**Films that contain aluminium: minimum direct gap and ionisation energy**

Here are the minimum direct gap and ionisation energy for 18 films that contain aluminium. All values were calculated with LDA, using CP2K. These values were computed on structures that had already been relaxed with PBE.

```
crystal              crystal structure                   film  minimum direct gap (eV)  ionisation energy (eV)
ScAl3N4(010)                        Cm                  8.1 Å                      2.5                   5.162
InAlSb2(11-20)                    P3m1                  4.5 Å                      1.5                   5.383
Al2Ga3P5(100)                    I-4m2                  3.9 Å                      2.0                   5.961
AlInO3(11-20)                      R3c                 10.4 Å                      1.6                   6.975
AlGaS3(001)                       C2/m                 13.8 Å                      1.4                   6.501
Al5SbAs3P(11-20)                   R3m                  8.2 Å                      1.3                   5.275
AlN(11-20)                    P6_3/mmc                  5.0 Å                      2.1                   5.323
ScAlO3(001)                       C2/m                  6.4 Å                      3.8                   6.660
Al2GaAs2N(100)                    Imm2                  3.8 Å                      2.4                   5.746
Al2AsP(11-20)                     P3m1                  5.9 Å                      1.4                   5.659
Al3Ga3Bi2SbAs3(010)                 Cm                  6.4 Å                      0.3                   4.951
Al4TeC2S(11-20)                      –  7 Å, S at the surface                      1.0                   5.138
AlGaInBSb4(010)                     Cm                  8.5 Å                      1.0                   4.987
Al3Ga2InSb6(100)                    C2                 13.3 Å                      0.7                   4.856
Al4GaSb2As3(11-20)                 R3m                  6.3 Å                      0.2                   5.194
LaAl2BiO6(100)                   I-42m                 10.7 Å                      2.4                   6.414
Al2O3(001)                        C2/m                  5.5 Å                      2.8                   6.873
LaAlO3(100)                     I4/mcm                 10.8 Å                      3.5                   6.489
```

AlInO3(11-20) has the highest ionisation energy in the table, 6.975 eV, and Al3Ga2InSb6(100) the lowest, 4.856 eV. As a rule, a higher ionisation energy goes with a larger minimum direct gap in this table, with some exceptions. Compare AlGaS3(001) and ScAl3N4(010): the ionisation energy is higher for AlGaS3(001) (6.501 eV, against 5.162 eV), but the minimum direct gap is smaller (1.4 eV, against 2.5 eV). The 5 crystals that contain oxygen have a mean ionisation energy of 6.682 eV, the others one of 5.395 eV. ScAl3N4(010) and Al4GaSb2As3(11-20) have nearly the same ionisation energy (5.162 eV and 5.194 eV), but clearly different minimum direct gaps: 2.5 eV against 0.2 eV.